Each of the 12 crystals that contain calcium below appears with its formation energy and birefringence, computed with PBEsol in VASP.

```
crystal,formation energy (eV/atom),"birefringence, extraordinary less ordinary index"
BaCaZrHfO6 (F-43m),-3.3752,0.000
CaTiO3 (I4/mcm),-3.2656,0.012
CaClF (P4/nmm),-3.2345,-0.032
CaTiO3 (cubic perovskite),-3.2157,0.000
Ca2NbAlO6 (Fm-3m),-3.0892,0.000
CaTa2O6 (P-31m),-3.0663,-0.375
SrCaHfGeO6 (F-43m),-2.9297,0.000
SrCaO2 (P4/mmm),-2.8995,0.001
CaSnO3 (R-3),-2.3764,-0.093
CaS (rock salt),-2.2069,0.000
Ca3SeS2 (P-3m1),-2.1467,-0.006
CaMg3Se4 (Pm-3m),-1.4117,0.000
```

- The formation energy ranges from -3.3752 eV/atom for BaCaZrHfO6 to -1.4117 eV/atom for CaMg3Se4.
- No clear connection between formation energy and birefringence appears in these data.
- Averaged over the 8 crystals that contain oxygen, the formation energy is -3.0272 eV/atom, compared with -2.2500 eV/atom for the rest.
- Although the formation energy of Ca2NbAlO6 (-3.0892 eV/atom) is close to that of CaTa2O6 (-3.0663 eV/atom), their birefringence differs clearly, at 0.000 and -0.375.